For 7 crystals that contain tellurium I have put together the band gap and mean nearest-neighbour distance below. None of these numbers are measured. They come from SCAN calculations run in VASP 6.6.1.

\begin{tabular}{lrrr}
\hline
crystal & structure & band gap (eV) & mean nearest-neighbour distance (Å) \\
\hline
Al2TeS & P4/mmm & 0.00 & 2.761 \\
TaTe4 & P4/mcc & 0.00 & 2.869 \\
CdTe & rock salt & 0.00 & 3.031 \\
Sn2TeSe & R-3m & 0.00 & 3.055 \\
Sn3Te2Se & P-3m1 & 0.00 & 3.094 \\
SnPb3Te4 & Cmmm & 0.46 & 3.215 \\
K2Te & antifluorite & 2.53 & 3.535 \\
\hline
\end{tabular}

There is a tendency for a larger band gap to go with a larger mean nearest-neighbour distance. It is a tendency, not a strict rule. The mean nearest-neighbour distance is largest for K2Te (3.535 Å) and smallest for Al2TeS (2.761 Å).